## Calculated band gaps for crystals that contain fluorine

This table holds calculated band gaps for 12 crystals that contain fluorine. The method was r2SCAN+D3(BJ), run in VASP. The geometries come from an earlier relaxation with PBE+D3(BJ). Bear in mind that the mean atomic mass is not a computed value. The formula fixes it. A calculation cannot show that a crystal can be made. Some of those listed exist only on paper.

| crystal | structure | mean atomic mass (u) | band gap (eV) |
|---|---|---|---|
| SbAsF6 | Pm | 38.83 | 5.1 |
| SrPbF4 | P4/nmm | 61.80 | 4.7 |
| CaGeF4 | P4/nmm | 31.45 | 4.6 |
| BaPbF4 | P4/nmm | 70.09 | 4.6 |
| AsF5 | I4/m | 28.32 | 4.4 |
| BaSnF4 | P4/nmm | 55.34 | 3.9 |
| CaCdF4 | P4/nmm | 38.08 | 2.9 |
| Na4SrS2F2 | P4/mmm | 31.30 | 2.1 |
| Na4SrSe2F2 | P4/mmm | 41.72 | 1.7 |
| K4SrSe2F2 | P4/mmm | 48.88 | 1.6 |
| Na4SrTe2F2 | P4/mmm | 52.53 | 0.9 |
| AgF2 | Pbca | 48.62 | 0.0 |

There is no clear link between mean atomic mass and band gap in this table. Split the table in two. The 3 crystals that contain sodium have a mean band gap of 1.6 eV. The others have a mean of 3.5 eV.